Calculated surface energy and mean nearest-neighbour distance for films with (11-20) faces

Below you will find 20 films with (11-20) faces. Their surface energy and mean nearest-neighbour distance were calculated with MACE-MPA-0, and MACE was the program used.

```
crystal         crystal structure    film  surface energy (J/m²)  mean nearest-neighbour distance (Å)
AlCuO2(11-20)            P6_3/mmc   5.7 Å                  1.166                                1.824
TeO3(11-20)                  R-3c  10.1 Å                  0.868                                1.917
YCuO2(11-20)                 R-3m   5.3 Å                  1.038                                1.924
AlInCO(11-20)                P3m1   6.9 Å                  0.390                                1.930
TaAgO3(11-20)                R-3c   5.5 Å                  0.436                                1.966
TaVN2(11-20)                P-6m2   8.5 Å                  1.971                                2.029
TiNbCN(11-20)                 R3m   9.2 Å                  2.465                                2.089
HfMoN2(11-20)               P-6m2   8.8 Å                  1.493                                2.118
ZrHfCN(11-20)                 R3m   6.5 Å                  2.788                                2.141
Cr2WP3(11-20)               P-6m2   7.8 Å                  2.126                                2.313
Ga5AsP4(11-20)                R3m   3.9 Å                  0.631                                2.330
ZnNiSe2(11-20)               R-3m   3.6 Å                  0.268                                2.345
ZnCd2S3(11-20)               P3m1   4.1 Å                  0.243                                2.387
CoAgAs4(11-20)               R-3m   4.2 Å                  0.362                                2.410
CoPd(11-20)               WC type   9.3 Å                  1.611                                2.473
TaP(11-20)                WC type   6.6 Å                  2.067                                2.498
In3AsP2(11-20)               P3m1   4.2 Å                  0.447                                2.533
TaRu(11-20)                  R-3m   5.8 Å                  2.256                                2.598
Zn3Ag(11-20)                P-6m2   7.2 Å                  0.751                                2.624
CuBi(11-20)             NiAs type  11.1 Å                  0.522                                2.679
```

Next, look at surface energy against mean nearest-neighbour distance. Here the values do not follow any clear pattern.